**Crystals that contain indium and their mean nearest-neighbour distance, formation energy and density**

The mean nearest-neighbour distance, formation energy and density given here for 14 crystals that contain indium are calculated values, obtained with r2SCAN in VASP. The ability to make all of these crystals is not demonstrated by such calculations, and some of them are known only on paper.

```
crystal      structure  mean nearest-neighbour distance (Å)  formation energy (eV/atom)  density (g/cm³)
AlIn2RuO6          R-3                               1.9624                       −1.90              6.9
Sc3InN4           C2/m                               2.2228                       −1.62              5.4
Al3Ga2InN6        P31m                               1.9214                       −1.05              5.0
YAlIn2N4          Ama2                               2.0112                       −0.84              5.7
InCuNF            P3m1                               2.0206                       −0.62              5.8
AlIn2As2P         Imm2                               2.4801                       −0.47              4.8
Al4InSb2P3          Cm                               2.4452                       −0.44              3.7
Al3In3As2N4       P3m1                               2.1121                       −0.40              5.2
AlIn2P2N          P3m1                               2.2830                       −0.29              4.5
In4Sb3As          Amm2                               2.7480                       −0.26              5.6
GaIn4Sb4As          Cm                               2.6957                       −0.26              5.6
GaIn6As6N          R3m                               2.5189                       −0.18              5.6
InP3              R-3m                               2.3124                       −0.14              4.2
InBP2            P-3m1                               2.3621                        0.31              4.5
```

The mean nearest-neighbour distance ranges from 1.9214 Å for Al3Ga2InN6 to 2.7480 Å for In4Sb3As. A larger mean nearest-neighbour distance is in general accompanied by a higher formation energy. One departure is seen for In4Sb3As, whose mean nearest-neighbour distance of 2.7480 Å is larger than the 2.3621 Å of InBP2, while its formation energy of −0.26 eV/atom is lower than the 0.31 eV/atom of InBP2.